Using UPET with PET-OMat-S, we calculated the maximum shift of a host atom, defect formation energy and outward shift of the neighbours of 12 iron vacancies, and the results are collected in the table.

| crystal | crystal structure | defect | max. shift of a host atom (Å) | defect formation energy (eV) | mean outward shift of neighbours (Å) |
|---|---|---|---|---|---|
| FeS2 | Pnnm | Fe vacancy, cell of 23 atoms | 0.06 | 2.4 | 0.03 |
| Fe6PdPt | P4/mmm | Fe vacancy (site 2 of 2), cell of 31 atoms | 0.07 | 1.3 | −0.04 |
| Fe6Ge2B | P-62m | Fe vacancy (13-fold site), cell of 26 atoms | 0.12 | 0.8 | −0.03 |
| FeNi | R-3m | Fe vacancy, cell of 31 atoms | 0.05 | 1.5 | −0.03 |
| CaFe2As2 | I4/mmm | Fe vacancy, cell of 24 atoms | 0.18 | 0.1 | −0.17 |
| Fe2Co3Cu3 | P4mm | Fe vacancy (next to 4 Co and 8 Cu), cell of 31 atoms | 0.06 | 1.3 | −0.03 |
| FeCoB2 | Pmn2_1 | Fe vacancy, cell of 31 atoms | 0.09 | 1.6 | −0.03 |
| Fe7Pt | Im-3m | Fe vacancy (next to 8 Fe), cell of 31 atoms | 0.06 | 2.0 | −0.06 |
| Fe3P | I-4 | Fe vacancy (next to 10 Fe and 4 P), cell of 31 atoms | 0.08 | 1.0 | −0.03 |
| AlFe | CsCl type | Fe vacancy, cell of 31 atoms | 0.08 | 0.8 | −0.02 |
| Fe7Ni | Cmmm | Fe vacancy (site 4 of 4), cell of 31 atoms | 0.06 | 2.0 | −0.05 |
| Al5Fe3 | P4/mmm | Fe vacancy (site 1 of 2), cell of 31 atoms | 0.09 | 0.7 | −0.05 |

In general, a higher defect formation energy goes with a smaller maximum shift of a host atom in this table. The Fe vacancy in FeS2 and the Fe vacancy in FeNi run against this tendency: the Fe vacancy in FeS2 has the higher defect formation energy of the two (2.4 eV against 1.5 eV), yet its maximum shift of a host atom is larger (0.06 Å against 0.05 Å). At 2.4 eV, the defect formation energy of the Fe vacancy in FeS2 is the highest listed. The Fe vacancy in CaFe2As2 sits at the other end with 0.1 eV. The defects are neutral, and their energies are for atoms exchanged with the pure elements.